### Elastic constant C11 and bulk modulus of crystals that contain thallium from calculation

Using SIESTA, we computed the elastic constant C11 and bulk modulus of 11 crystals that contain thallium at the PBEsol level. The results are listed in the table.

| crystal | structure | C11 (GPa) | bulk modulus (GPa) |
|---|---|---|---|
| TlPb | R-3m | 52 | 37.87 |
| Li2TlPb | Heusler | 43 | 33.57 |
| Tl2SnF6 | Fm-3m | 38 | 27.49 |
| LaTl3 | Cu3Au type | 73 | 50.05 |
| Na3TlTe3 | Pm-3m | 56 | 25.58 |
| Li3TlTe3 | Pm-3m | 64 | 30.46 |
| Sc3TlC | Pm-3m | 228 | 103.46 |
| TlPbBr3 | cubic perovskite | 60 | 24.25 |
| NaTlGeF6 | F-43m | 61 | 35.43 |
| AlTlAsP | R3m | 112 | 62.44 |
| GaTlCu2S4 | I-42m | 96 | 74.03 |

A higher elastic constant C11 is, for most of the crystals, accompanied by a higher bulk modulus. This trend is not without exceptions. Li3TlTe3 has a higher elastic constant C11 than TlPb (64 GPa against 52 GPa), yet its bulk modulus is lower (30.46 GPa against 37.87 GPa).